**Maximum shift of a host atom, outward shift of the neighbours and defect formation energy across point defects in crystals that contain silicon**

Here you will find 9 point defects in crystals that contain silicon, each with its maximum shift of a host atom, outward shift of the neighbours and defect formation energy as calculated in VASP 6.6.1 at the PBE level.

| crystal | crystal structure | defect | max. shift of a host atom (Å) | mean outward shift of neighbours (Å) | defect formation energy (eV) |
|---|---|---|---|---|---|
| Ta3NbSiC3 | Immm | Ta vacancy (next to 5 C and 1 Si), cell of 31 atoms | 2.33 | -0.4 | 1.00 |
| Ti2TaNbSi4 | Pmmm | Ta vacancy, cell of 31 atoms | 0.28 | -0.1 | 1.46 |
| ScNi2Si2 | I4/mmm | Ni vacancy, cell of 24 atoms | 0.21 | -0.2 | 1.48 |
| FeSi | P2_13 | Si-on-Fe antisite, cell of 32 atoms | 0.16 | 0.0 | 0.66 |
| Si7Sn | P-4m2 | Si vacancy (site 3 of 4), cell of 31 atoms | 0.16 | -0.1 | 3.40 |
| NiSi | P2_13 | Ni vacancy, cell of 31 atoms | 0.15 | -0.1 | 0.26 |
| Co3NiSi8 | Pmmm | Co vacancy (site 2 of 2), cell of 23 atoms | 0.11 | -0.1 | 2.52 |
| SrSi2 | I4_1/amd | Sr vacancy, cell of 29 atoms | 0.10 | 0.0 | 3.25 |
| Ti2SiGe | Pmmm | Ti vacancy (site 2 of 2), cell of 31 atoms | 0.08 | 0.0 | 1.62 |

The maximum shift of a host atom mostly falls as the outward shift of the neighbours rises. The Si-on-Fe antisite in FeSi and the Co vacancy in Co3NiSi8 go against this: the Si-on-Fe antisite in FeSi has an outward shift of the neighbours of 0.0 Å and the Co vacancy in Co3NiSi8 one of -0.1 Å, but the maximum shift of a host atom is 0.16 Å for the Si-on-Fe antisite in FeSi and 0.11 Å for the Co vacancy in Co3NiSi8, so that of the Si-on-Fe antisite in FeSi is larger. The maximum shift of a host atom ranges from 0.08 Å for the Ti vacancy in Ti2SiGe up to 2.33 Å for the Ta vacancy in Ta3NbSiC3. Each defect is neutral, and its energy is taken relative to the pure elements, with which atoms are exchanged.